# Calculated effective hole mass, band gap and effective electron mass of crystals of space group C2/m that contain nitrogen

The table below lists the effective hole mass, band gap and effective electron mass of 6 crystals of space group C2/m that contain nitrogen, calculated with PBEsol in VASP. The mean atomic mass requires no calculation of the kind reported here, since it is fixed by the chemical formula.

```
crystal	hole mass (mₑ)	band gap (eV)	electron mass (mₑ)	mean atomic mass (u)
Sc6InN7	0.44	0.4	0.3	34
YGaN2	0.55	1.5	0.4	47
Y3Al4N7	0.59	1.1	0.3	34
Al3BN4	0.86	2.3	1.0	18
Ca2HgC3N6	0.87	1.6	1.3	33
Ca2CdC3N6	1.08	2.9	0.9	26
```

Ca2CdC3N6 shows the largest band gap in the set, 2.9 eV, while the smallest band gap, 0.4 eV, is found for Sc6InN7. The data suggest a general tendency: where the effective hole mass is larger, the band gap is usually larger too. An exception is Y3Al4N7. Its effective hole mass (0.59 mₑ) is larger than that of YGaN2 (0.55 mₑ), yet its band gap, 1.1 eV, is smaller than the 1.5 eV of YGaN2.